## Crystals of two elements and their bulk modulus and Fermi velocity

I ran 16 crystals of two elements through Quantum ESPRESSO 7.5 at the WC level. The table gives their bulk modulus and Fermi velocity.

| crystal | structure | bulk modulus (GPa) | mean Fermi velocity (×10⁵ m/s) |
|---|---|---|---|
| ZnIn2 | fluorite | 50 | 13.4 |
| InAs | rock salt | 72 | 8.5 |
| IrSi2 | fluorite | 191 | 8.2 |
| CoSi2 | fluorite | 193 | 7.5 |
| ScS | rock salt | 110 | 7.5 |
| TiN | rock salt | 300 | 7.3 |
| Al2Co | antifluorite | 125 | 5.7 |
| TiN | zinc blende | 215 | 5.1 |
| VC | rock salt | 326 | 4.8 |
| ZrZn3 | Cu3Au type | 111 | 4.3 |
| TiZn3 | Cu3Au type | 117 | 3.7 |
| LaMg | CsCl type | 37 | 3.7 |
| MgSc | CsCl type | 51 | 3.2 |
| TiPt3 | Cu3Au type | 265 | 2.7 |
| TiPd3 | Cu3Au type | 208 | 2.5 |
| VSe | rock salt | 81 | 2.0 |

In this set, Fermi velocity and bulk modulus look unrelated. For MgSc the bulk modulus is 51 GPa, for ZnIn2 it is 50 GPa, so nearly the same. The Fermi velocity is 3.2 ×10⁵ m/s for MgSc but 13.4 ×10⁵ m/s for ZnIn2.